Using UPET with PET-OMat-S, the density, shear modulus, Poisson's ratio and maximum zone-centre phonon frequency without LO shift were calculated for 9 crystals of three elements. The table shows the results.

\begin{tabular}{lrrrr}
\hline
crystal & density (g/cm³) & shear modulus (GPa) & Poisson's ratio & max. phonon at Γ, no LO shift (cm⁻¹) \\
\hline
In2Ni3Bi2 (C2/m) & 9.78 & 33.09 & 0.33 & 186.66 \\
RuMoN2 (P-3m1) & 9.42 & 114.75 & 0.33 & 483.19 \\
Co2AsP (P-6m2) & 7.19 & 65.23 & 0.34 & 320.74 \\
Ag2AuRu (Pmm2) & 12.76 & 43.80 & 0.35 & 175.38 \\
LiLaNi (P-62m) & 5.54 & 18.20 & 0.32 & 372.58 \\
WMoN2 (Pmm2) & 12.45 & 133.22 & 0.33 & 582.82 \\
Li2NdSm (Heusler) & 4.65 & 9.25 & 0.34 & 301.01 \\
KFeTe2 (C2/c) & 4.39 & 5.20 & 0.33 & 247.41 \\
TiCo8W3 (P3m1) & 12.29 & 101.65 & 0.30 & 390.54 \\
\hline
\end{tabular}

On the whole, the density is higher where the shear modulus is higher. Compare RuMoN2 with Ag2AuRu. The shear modulus of RuMoN2 is higher (114.75 GPa against 43.80 GPa), while its density is lower (9.42 g/cm³ against 12.76 g/cm³). Looking at the density column, the highest value belongs to Ag2AuRu (12.76 g/cm³) and the lowest to KFeTe2 (4.39 g/cm³).